### Data brief: formation energy and density of states near the Fermi level of crystals that contain ruthenium

This brief covers 11 crystals that contain ruthenium. For each, it gives formation energy and density of states near the Fermi level. The values come from PBE calculations run in GPAW.

| crystal | structure | formation energy (eV/atom) | DOS within 0.2 eV of the Fermi level (states/eV per atom) |
|---|---|---|---|
| HfPtRuSi2 | I-4m2 | -0.75 | 0.4 |
| TiRu | CsCl type | -0.73 | 0.3 |
| TaAlRu2 | Heusler | -0.71 | 0.0 |
| NiPd2RuGe2 | P-4m2 | -0.30 | 0.8 |
| SrTaRu2Si2 | P4mm | -0.28 | 0.7 |
| RhRu | R-3m | 0.05 | 1.1 |
| Co8RhRu | P3m1 | 0.07 | 1.0 |
| CoNi2Ru | Cc | 0.10 | 1.4 |
| Co2Ru4WMo | P-6m2 | 0.14 | 1.1 |
| Ru2W | cubic Laves | 0.34 | 1.3 |
| AgRu3 | Immm | 0.56 | 1.3 |

The trend is positive. A higher density of states near the Fermi level usually comes with a higher formation energy. HfPtRuSi2 and TaAlRu2 form an exception. HfPtRuSi2 has a higher density of states near the Fermi level (0.4 states/eV per atom against 0.0 states/eV per atom). Its formation energy is lower all the same (-0.75 eV/atom against -0.71 eV/atom). The 3 crystals that contain cobalt have a mean density of states near the Fermi level of 1.2 states/eV per atom. The others average 0.7 states/eV per atom.